Runs in MACE with MACE-MPA-0 gave the mean nearest-neighbour distance and formation energy of the 9 crystals that contain nickel listed in the table. The mean atomic mass was added from the formula and did not come from the calculations.

| crystal | structure | mean nearest-neighbour distance (Å) | formation energy (eV/atom) | mean atomic mass (u) |
|---|---|---|---|---|
| Ti2NiSi6 | Immm | 2.459 | -0.2857 | 36 |
| CoNi2Ru2Si10 | Imm2 | 2.361 | -0.3843 | 44 |
| NiMo3B3 | Cmcm | 2.085 | -0.4998 | 54 |
| Mn2Fe3Ni7 | Pmmm | 2.512 | -0.0568 | 57 |
| AlNiCuRu | P4mm | 2.502 | -0.0866 | 63 |
| InFeCo4NiSb | R-3m | 2.531 | 0.0842 | 73 |
| NiPdSn | I4/mmm | 2.676 | -0.2988 | 95 |
| Ni2SbTe2 | P6_3/mmc | 2.587 | -0.2901 | 99 |
| NiAuPb4 | I422 | 2.980 | 0.0445 | 181 |

Crystals with a higher mean atomic mass mostly had a larger mean nearest-neighbour distance as well. Against this tendency, the mean nearest-neighbour distance of NiMo3B3 (2.085 Å) was smaller than that of Ti2NiSi6 (2.459 Å), even though NiMo3B3 had the higher mean atomic mass (54 u against 36 u). The mean nearest-neighbour distance was largest for NiAuPb4 (2.980 Å) and smallest for NiMo3B3 (2.085 Å).